Below are 12 crystals of space group Pmmm that contain chlorine with their volume per atom and lattice parameter b, as calculated in UPET with PET-MAD-S 1.6. The mean atomic mass in the table comes straight from the formula, not from the calculations.

| crystal | volume per atom (Å³) | b (Å) | mean atomic mass (u) |
|---|---|---|---|
| Cs2Pb2Br3Cl3 | 39.19 | 5.96 | 102.6 |
| CsPbICl2 | 41.24 | 5.58 | 107.6 |
| Sn2NClF4 | 20.02 | 4.74 | 45.4 |
| CsCdI2Cl | 37.35 | 5.22 | 106.9 |
| CsPbIBrCl | 42.93 | 5.96 | 116.5 |
| Y2PCl2F | 25.34 | 5.54 | 49.8 |
| Y2PICl2 | 29.35 | 5.55 | 67.8 |
| KPbIBrCl | 42.06 | 5.90 | 97.7 |
| Sc2PBr2Cl | 24.80 | 5.37 | 52.7 |
| RbPbIBrCl | 42.39 | 5.93 | 107.0 |
| Y2PBrCl2 | 27.96 | 5.56 | 59.9 |
| CsSnI2Cl | 42.29 | 5.47 | 108.2 |

On the whole, the volume per atom and the lattice parameter b go up together: a larger volume per atom tends to come with a larger lattice parameter b. CsCdI2Cl and Y2PCl2F go the other way. Although the volume per atom of CsCdI2Cl (37.35 Å³) is larger than that of Y2PCl2F (25.34 Å³), the lattice parameter b of CsCdI2Cl (5.22 Å) is smaller than that of Y2PCl2F (5.54 Å). The lattice parameter b increases steadily as we step down the group: KPbIBrCl 5.90 Å, RbPbIBrCl 5.93 Å, CsPbIBrCl 5.96 Å.